### Maximum shift of a host atom, outward shift of the neighbours and defect formation energy computed for a set of point defects in crystals that contain rubidium

Below are the maximum shift of a host atom, outward shift of the neighbours and defect formation energy of 9 point defects in crystals that contain rubidium. They were calculated with Quantum ESPRESSO 7.5, using PBE.

```
crystal   crystal structure                                                               defect  max. shift of a host atom (Å)  mean outward shift of neighbours (Å)  defect formation energy (eV)
RbBiF6                  R-3  F vacancy, +2% biaxial strain in the (0001) plane, cell of 23 atoms                            0.6                                 0.315                         2.085
RbNiCl3            P6_3/mmc                                         Ni vacancy, cell of 29 atoms                            0.3                                 0.236                         1.789
Rb2Sn2O3               R-3m                           Rb vacancy (site 2 of 2), cell of 27 atoms                            0.2                                 0.183                         2.323
RbAu3O2               P-3m1                                         Au vacancy, cell of 35 atoms                            0.7                                 0.152                         0.284
RbKIBr               P4/mmm                                         Br vacancy, cell of 31 atoms                            0.2                                 0.100                         4.034
RbF               rock salt                                          F vacancy, cell of 31 atoms                            0.1                                 0.094                         0.725
RbAlSiO4               P6_3                                         Rb vacancy, cell of 41 atoms                            0.1                                 0.051                         4.588
Rb2Hf2O5             P4/mmm                            O vacancy (6-fold site), cell of 35 atoms                            0.1                                 0.020                         6.341
CsRbClF                P4mm                                         Cl vacancy, cell of 31 atoms                            0.1                                -0.013                         4.355
```

The calculated defect formation energy was highest for the O vacancy in Rb2Hf2O5 (6.341 eV) and lowest for the Au vacancy in RbAu3O2 (0.284 eV). A larger maximum shift of a host atom generally went together with a lower defect formation energy. The Rb vacancy in Rb2Sn2O3 and the F vacancy in RbF did not follow this tendency. The Rb vacancy in Rb2Sn2O3 had the larger maximum shift of a host atom of the two (0.2 Å against 0.1 Å), but its defect formation energy of 2.323 eV was higher than the 0.725 eV of the F vacancy in RbF. Only neutral defects were considered, with energies for atoms exchanged with the pure elements.